This table holds calculated minimum optical phonon frequencies for 20 crystals of space group P2/m. The calculations used SevenNet-0 and were run in SevenNet. Unlike the other columns, the mean atomic mass follows from the formula alone and needs no calculation.

```
crystal,min. optical phonon at Γ (cm⁻¹),mean atomic mass (u)
HfMo3N4,-105.5,65.30
TiV3O8,-102.8,27.39
WMo7N8,-100.5,60.47
TaNb3S8,-79.8,59.68
Y4P3F3,-50.5,50.55
MgPbB4C4,16.8,32.28
ScInCu2O4,35.1,43.86
Cu5Pt3,37.7,112.87
Au2PdPt,40.5,173.86
CaLuAl4Ge4,46.6,61.35
AlGaCu2O4,54.8,35.97
FeNi2Pt,56.7,92.08
TiTaW2,62.5,149.12
Zr2HfN3,69.6,67.16
LuScO3,75.2,53.58
Al3Cu5,85.2,49.83
Si5Ge,88.8,35.51
Si3Ge,100.2,39.22
ZrGe2SnO8,109.4,40.27
SiGe2SnO8,135.4,35.00
```

- There is no clear trend linking the mean atomic mass to the minimum optical phonon frequency in these results.
- Although WMo7N8 and CaLuAl4Ge4 match closely in mean atomic mass (60.47 u against 61.35 u), their minimum optical phonon frequency is clearly different (-100.5 cm⁻¹ against 46.6 cm⁻¹).
- Crystals that contain silicon (3 of them) average 108.1 cm⁻¹ in minimum optical phonon frequency, while the others average 14.8 cm⁻¹.

The phonon frequencies follow the usual convention: an imaginary frequency is written as a negative value, and any such value shows that this form of the structure is not stable.